Computed Young's modulus, elastic constant C44 and density for a set of crystals that contain niobium

For 17 crystals that contain niobium, the Young's modulus, elastic constant C44 and density were calculated with PET-OMat-S in UPET. The values are given below.

```
crystal              Young's modulus (GPa)  C44 (GPa)  density (g/cm³)
Nb8GaNi2Si (P422)                   206.86       88.7            8.071
Hf3NbFe8 (P3m1)                     159.43       56.8           10.847
NbW4C5 (I4/mmm)                     314.06       48.7           13.774
TiNb3Al2Rh6 (P-3m1)                  49.35        5.0            8.956
TaNb2V3N6 (P-6)                     391.45      166.2            7.832
Nb3CrN4 (R-3m)                      263.78      143.1            7.694
TaNb4N5 (P-6m2)                     527.58      198.1            9.336
Nb3P2C (R32)                        255.96      125.5            6.590
Nb2Co3Ru3 (P-4m2)                   264.72      145.0           10.194
ZrNb3N4 (R-3m)                      242.39      159.6            7.824
TiNb2N3 (P4/mmm)                    272.56       56.5            7.176
Nb3Co2NiSi3 (P3m1)                  160.83       46.6            6.513
Ta2Nb3V2C7 (R3m)                    443.21      205.2            9.155
TiNbMn2O6 (R3)                      113.63       35.1            4.899
Ti2Nb2VN5 (I4mm)                    262.99       40.9            6.592
TaNbGe (I4/mmm)                      92.90       27.1           10.918
NbCr2RuC2 (P4mm)                    236.18       92.7            7.875
```

Ta2Nb3V2C7 has the highest elastic constant C44 (205.2 GPa) and TiNb3Al2Rh6 the lowest elastic constant C44 (5.0 GPa). Where the elastic constant C44 is higher, the Young's modulus is mostly higher too. ZrNb3N4 and NbW4C5 run against this. ZrNb3N4 has the higher elastic constant C44 (159.6 GPa against 48.7 GPa), but its Young's modulus, 242.39 GPa, is lower than the 314.06 GPa of NbW4C5. Mean elastic constant C44: 34.4 GPa for the 4 crystals that contain titanium, 115.6 GPa for all others.